Table of elastic constant C11 and volume per atom for crystals of three elements

Listed here are elastic constant C11 and volume per atom for 18 crystals of three elements. They were obtained from calculations with the unnamed code at the PBEsol level.

| crystal | structure | C11 (GPa) | volume per atom (Å³) |
|---|---|---|---|
| MgPbO3 | R3c | 234.9 | 12.12 |
| Pb6As3P | R-3m | 56.1 | 32.19 |
| Li3CrS4 | P-43m | 31.1 | 25.04 |
| HfTi3N4 | Pm-3m | 645.9 | 9.92 |
| CaLiBi | P4/nmm | 77.7 | 25.78 |
| TaWGe | I4mm | 311.2 | 15.92 |
| SrGeO3 | cubic perovskite | 317.9 | 11.00 |
| TiTaMo | I4mm | 286.7 | 16.29 |
| NiAu2Sn | P4/mmm | 178.5 | 16.41 |
| LuB2C2 | P4/mbm | 559.6 | 9.47 |
| Ca3ZnO4 | P4/mmm | 216.9 | 12.65 |
| ZnCN2 | R-3m | 157.3 | 10.48 |
| Mg2TiO4 | spinel | 251.9 | 10.51 |
| AgAuSn | R3m | 94.9 | 19.65 |
| AlRuN2 | P-4m2 | 313.5 | 10.79 |
| AuPd2Sn | P3m1 | 129.9 | 17.42 |
| NbWMo2 | Heusler | 480.4 | 15.87 |
| NaAsSe2 | R-3m | 95.8 | 22.62 |

The largest volume per atom in the table belongs to Pb6As3P (32.19 Å³), the smallest to LuB2C2 (9.47 Å³). There is a tendency for the volume per atom to be smaller in crystals whose elastic constant C11 is higher, with some exceptions. The tendency does not hold for TaWGe compared with ZnCN2. With a higher elastic constant C11 (311.2 GPa, against 157.3 GPa for ZnCN2), TaWGe has a larger volume per atom, 15.92 Å³ against 10.48 Å³.